In this table you will find 7 films with (001) faces. I computed their electron affinity and ionisation energy with PBE+D3(BJ), running CP2K 2026.2. I should add that the structures themselves were relaxed earlier with PBE, not with the method used for these values.

| crystal | crystal structure | film | electron affinity (eV) | ionisation energy (eV) |
|---|---|---|---|---|
| Mg2ZnO3(001) | Immm | 9.1 Å | 3.05 | 4.399 |
| MgGeO3(001) | C2/c | 7.7 Å | 4.86 | 6.476 |
| CsGaS2(001) | C2/c | 5.5 Å | 2.18 | 4.946 |
| Rb5H4Cl(001) | I4/mmm | 9.3 Å | 0.86 | 3.509 |
| MgSiO3(001) | C2/m | 16.7 Å | 3.61 | 6.141 |
| CuP2(001) | P2_1/c | 7.0 Å | 5.27 | 5.286 |
| KSbS2(001) | C2/c | 8.9 Å | 3.29 | 4.739 |

At one end of the range in electron affinity stands CuP2(001) with 5.27 eV, at the other Rb5H4Cl(001) with 0.86 eV. Broadly, I see ionisation energy and electron affinity rising and falling together here, in the sense that a higher ionisation energy tends to come with a larger electron affinity. Compare MgGeO3(001) and CuP2(001). The ionisation energy is 6.476 eV for MgGeO3(001) and 5.286 eV for CuP2(001), the electron affinity 4.86 eV and 5.27 eV. Here the crystal with the higher ionisation energy has the smaller electron affinity, contrary to the trend.